## A table of minimum direct gap, electron affinity and ionisation energy for films with (110) faces

The minimum direct gap, electron affinity and ionisation energy shown below were not measured but calculated, with PBE0@PBE in GPAW 26.7.0, for 10 films with (110) faces. The structures used here were not relaxed with the same method but had been relaxed beforehand with r2SCAN.

| crystal | crystal structure | film | minimum direct gap (eV) | electron affinity (eV) | ionisation energy (eV) |
|---|---|---|---|---|---|
| Ge2N2O(110) | Cmc2_1 | 14.8 Å | 4.475 | 3.564 | 7.9 |
| Li3ICl2(110) | I4/mmm | 5.5 Å | 6.833 | 1.058 | 7.9 |
| HfSnS4(110) | Imma | 10.3 Å | 2.709 | 4.516 | 7.2 |
| GaN(110) | zinc blende | 11.1 Å | 3.493 | 3.489 | 6.9 |
| LiSi2N3(110) | Cmc2_1 | 9.2 Å | 5.944 | 1.031 | 6.7 |
| Al2InN3(110) | Cmc2_1 | 14.7 Å | 3.575 | 3.067 | 6.6 |
| RbBr(110) | rock salt | 7.4 Å | 5.388 | 1.195 | 6.6 |
| SiC(110) | zinc blende | 4.6 Å, H-capped | 4.547 | 1.829 | 6.2 |
| AlAs(110) | zinc blende | 10.0 Å | 2.621 | 4.012 | 6.1 |
| Rb2Se(110) | antifluorite | 11.5 Å | 3.142 | 1.293 | 4.4 |

Of all the crystals listed, Li3ICl2(110) has the largest minimum direct gap (6.833 eV) and AlAs(110) the smallest (2.621 eV). There is a clear inverse trend between the minimum direct gap and the electron affinity. On the whole, the crystals with a larger minimum direct gap show a smaller electron affinity. We should not expect the rule to hold for every pair. For Ge2N2O(110) and Rb2Se(110), the minimum direct gap values are 4.475 eV and 3.142 eV, so Ge2N2O(110) has the larger one, but the electron affinity values are 3.564 eV and 1.293 eV, and the electron affinity of Ge2N2O(110) is larger.